## Table of density of states near the Fermi level and density for crystals of two elements

Calculations with PBEsol in the unnamed code gave the density of states near the Fermi level and density of 10 crystals of two elements shown in the table.

| crystal | structure | DOS within 0.2 eV of the Fermi level (states/eV per atom) | density (g/cm³) |
|---|---|---|---|
| AgPd | Pmmn | 0.6 | 11.4 |
| AlAu | R-3m | 0.3 | 11.2 |
| LaAl | CsCl type | 0.5 | 5.2 |
| LaAg2 | Imma | 0.8 | 8.4 |
| Mo2C | P-31m | 0.6 | 9.2 |
| AlHg2 | I4/mmm | 0.4 | 11.5 |
| TiGa2 | P6/mmm | 0.9 | 6.8 |
| Ta2Ga3 | P4/m | 0.5 | 12.0 |
| SrGa4 | I4/mmm | 0.2 | 5.9 |
| SiC | WC type | 0.3 | 3.7 |

Among the crystals listed, density is highest for Ta2Ga3 and lowest for SiC, with 12.0 g/cm³ and 3.7 g/cm³ respectively. The values of density give no clear indication of density of states near the Fermi level here. AgPd and AlAu have nearly the same density (11.4 g/cm³ and 11.2 g/cm³) but clearly different density of states near the Fermi level (0.6 states/eV per atom and 0.3 states/eV per atom).